### Density and mean nearest-neighbour distance in crystals that contain oxygen, computed values

Below are 9 crystals that contain oxygen. We calculated their density and mean nearest-neighbour distance with MACE-MPA-0+D3(BJ), using MACE 0.3.16. The mean atomic mass is not a calculated result. It follows from the formula.

| crystal | structure | density (g/cm³) | mean nearest-neighbour distance (Å) | mean atomic mass (u) |
|---|---|---|---|---|
| ZnBi2O6 | Pmn2_1 | 7.8 | 2.11 | 64 |
| ZrHfSO3 | Pmm2 | 6.7 | 2.10 | 58 |
| ZnSnO3 | R3m | 6.4 | 2.05 | 46 |
| HfTi2SnO8 | Imm2 | 6.3 | 1.98 | 43 |
| Zn2Al2CdO6 | R3m | 5.3 | 1.96 | 36 |
| Al2CdSiO6 | P-3m1 | 4.5 | 1.84 | 29 |
| GeO2 | P6_322 | 3.2 | 1.75 | 35 |
| Si3CO8 | C2/m | 3.9 | 1.65 | 19 |
| CsCdN3O6 | R3 | 3.8 | 1.54 | 35 |

Of all crystals in the table, ZnBi2O6 has the largest mean nearest-neighbour distance (2.11 Å). CsCdN3O6 has the smallest mean nearest-neighbour distance (1.54 Å). As a rule, a larger mean nearest-neighbour distance comes with a higher density. There may be exceptions. Take GeO2 and Si3CO8. The mean nearest-neighbour distance of GeO2 is larger (1.75 Å vs. 1.65 Å), but its density is lower (3.2 g/cm³ vs. 3.9 g/cm³). This goes against the trend. These calculations do not show whether all of these crystals can be made. Some exist only on paper.